Below are calculated density, mean nearest-neighbour distance and formation energy for 7 crystals of space group P3m1. Method: PBEsol, program: VASP 6.6.1. The mean atomic mass column isn't a calculated result. It follows directly from the formula.

<table>
<tr><th>crystal</th><th>density (g/cm³)</th><th>mean nearest-neighbour distance (Å)</th><th>mean atomic mass (u)</th><th>formation energy (eV/atom)</th></tr>
<tr><td>Ti3AlN4</td><td>4.07</td><td>1.9332</td><td>28</td><td>-1.433</td></tr>
<tr><td>Si4Sn5C7</td><td>5.60</td><td>2.0293</td><td>49</td><td>0.837</td></tr>
<tr><td>La2LuScO6</td><td>7.13</td><td>2.2171</td><td>59</td><td>-3.512</td></tr>
<tr><td>MgCu2Te3</td><td>5.48</td><td>2.5744</td><td>89</td><td>-0.206</td></tr>
<tr><td>Al5InSb6</td><td>4.50</td><td>2.6849</td><td>82</td><td>-0.088</td></tr>
<tr><td>MgCd5Te3Se3</td><td>5.39</td><td>2.6954</td><td>101</td><td>-0.527</td></tr>
<tr><td>Ag9Sn5</td><td>9.22</td><td>2.8950</td><td>112</td><td>0.090</td></tr>
</table>

As a rule, though with exceptions, the mean atomic mass is higher where the mean nearest-neighbour distance is larger. This does not hold for Al5InSb6 and MgCu2Te3, though: the mean nearest-neighbour distance of Al5InSb6 is larger (2.6849 Å compared with 2.5744 Å), yet its mean atomic mass is lower than that of MgCu2Te3 (82 u compared with 89 u). The mean nearest-neighbour distance runs from 1.9332 Å for Ti3AlN4 up to 2.8950 Å for Ag9Sn5.